Results on lattice parameter c, transverse speed of sound and elastic constant C33 for crystals of space group P-42m

For 11 crystals of space group P-42m, lattice parameter c, transverse speed of sound and elastic constant C33 were calculated with VASP at the PBEsol level, and the results are collected below.

| crystal | c (Å) | transverse speed of sound (km/s) | C33 (GPa) |
|---|---|---|---|
| Li2HgI4 | 6.19 | 1.03 | 18 |
| Cu2HgI4 | 6.25 | 1.28 | 29 |
| Al2CdTe4 | 6.26 | 1.81 | 43 |
| ZnIn2S4 | 5.36 | 2.30 | 58 |
| Cd4TeSe2S | 6.13 | 1.66 | 64 |
| In4SbAs2P | 6.13 | 2.14 | 76 |
| AlGa2InAs4 | 5.79 | 2.70 | 102 |
| Ga4AsPN2 | 5.01 | 3.30 | 161 |
| AlGaIn2N4 | 4.75 | 3.53 | 223 |
| Al2GaInN4 | 4.55 | 4.24 | 244 |
| AlGaB2N4 | 4.18 | 6.39 | 517 |

The highest transverse speed of sound in the table belongs to AlGaB2N4, at 6.39 km/s, and the lowest to Li2HgI4, at 1.03 km/s. Crystals with a higher elastic constant C33 mostly have a higher transverse speed of sound as well, though not in every case.

Against this trend, Cd4TeSe2S has a higher elastic constant C33 than Al2CdTe4 (64 GPa and 43 GPa), but its transverse speed of sound of 1.66 km/s is lower than the 1.81 km/s of Al2CdTe4. On average, the transverse speed of sound comes to 4.37 km/s for the 4 crystals that contain nitrogen, against 1.85 km/s for the rest.